### Young's moduli of crystals of space group P4/mmm

We calculated the Young's moduli of 10 crystals of space group P4/mmm with CHGNet 0.3.0, using the chgnet package. The results are summarized in the table. The column for mean atomic mass needs no calculation, since the formula determines it. Whether every crystal here can be made is beyond what these calculations show. Some of them exist only on paper.

| crystal | Young's modulus (GPa) | mean atomic mass (u) |
|---|---|---|
| CrSO6 | 149.6 | 23 |
| Ca2VGeO6 | 182.0 | 30 |
| Sr2TiMnO6 | 185.6 | 37 |
| BaCaMn2O6 | 66.5 | 38 |
| Sr2ZrMnO6 | 167.0 | 42 |
| NiSi | 115.2 | 43 |
| La2TiNiO6 | 142.7 | 48 |
| Sr2HfMnO6 | 177.7 | 50 |
| LaHf2CuO6 | 119.4 | 66 |
| W3Mo | 162.9 | 162 |

Across these entries, the mean atomic mass and the Young's modulus vary without an evident pattern between them. Replacing one element by the next in its group moves the Young's modulus up at some steps and down at others (Sr2TiMnO6 185.6 GPa, Sr2ZrMnO6 167.0 GPa, Sr2HfMnO6 177.7 GPa).